Calculated defect formation energy and maximum shift of a host atom for lithium interstitials in crystals that contain nitrogen

The table below covers 14 lithium interstitials in crystals that contain nitrogen. Its columns give the defect formation energy and maximum shift of a host atom. None of these values was measured. They come from PBE calculations in VASP.

```
crystal,crystal structure,defect,defect formation energy (eV),max. shift of a host atom (Å)
Si3N4,I-43d,"Li interstitial, cell of 29 atoms",4.34,0.21
Si5GeN8,I-4,"Li interstitial, cell of 29 atoms",3.87,0.25
YSc5N6,C2/m,"Li interstitial, cell of 25 atoms",2.59,0.23
Sc3InN4,Pmmm,"Li interstitial, cell of 33 atoms",2.47,0.25
Sc4InN5,C2/m,"Li interstitial, cell of 31 atoms",2.39,0.29
Sc3AlN4,Pm-3m,"Li interstitial, cell of 33 atoms",2.28,0.77
ScAl2InN4,Pm,"Li interstitial, cell of 33 atoms",1.58,0.24
GaN,wurtzite,"Li interstitial, +4.5% biaxial strain in the (0001) plane, cell of 37 atoms",1.32,0.12
Si3Ge3N8,P-6,"Li interstitial, cell of 29 atoms",1.26,0.25
AlGa4InN6,P3m1,"Li interstitial, cell of 37 atoms",0.93,0.12
ZnSiN2,R3m,"Li interstitial, cell of 29 atoms",0.53,2.01
Al3PN2,P3m1,"Li interstitial, cell of 25 atoms",0.51,0.10
Ge3N4,P31c,"Li interstitial, cell of 29 atoms",0.18,0.21
Sn3N4,P6_3/m,"Li interstitial, cell of 29 atoms",-1.11,0.59
```

Of all crystals here, the Li interstitial in ZnSiN2 has the largest maximum shift of a host atom: 2.01 Å. The Li interstitial in Al3PN2 has the smallest maximum shift of a host atom: 0.10 Å. In this table, the maximum shift of a host atom and the defect formation energy show no clear relation.